So what's in the table: 8 crystals of space group P-3m1 that contain sulfur, with minimum direct gap and lattice parameter a for each, worked out using r2SCAN in the unnamed code.

| crystal | minimum direct gap (eV) | a (Å) |
|---|---|---|
| La2S3 | 2.69 | 4.6521 |
| Mg2SnS3 | 1.90 | 3.8087 |
| CaCu2S2 | 1.62 | 3.8941 |
| In2S3 | 1.54 | 3.8150 |
| Cd2PbSe2S | 1.39 | 4.0690 |
| MgPb2SeS2 | 1.23 | 4.0681 |
| CdPb2SeS2 | 1.11 | 4.1436 |
| ScGa2InS6 | 0.37 | 3.9541 |

Sorting by lattice parameter a doesn't put minimum direct gap in any recognisable order here.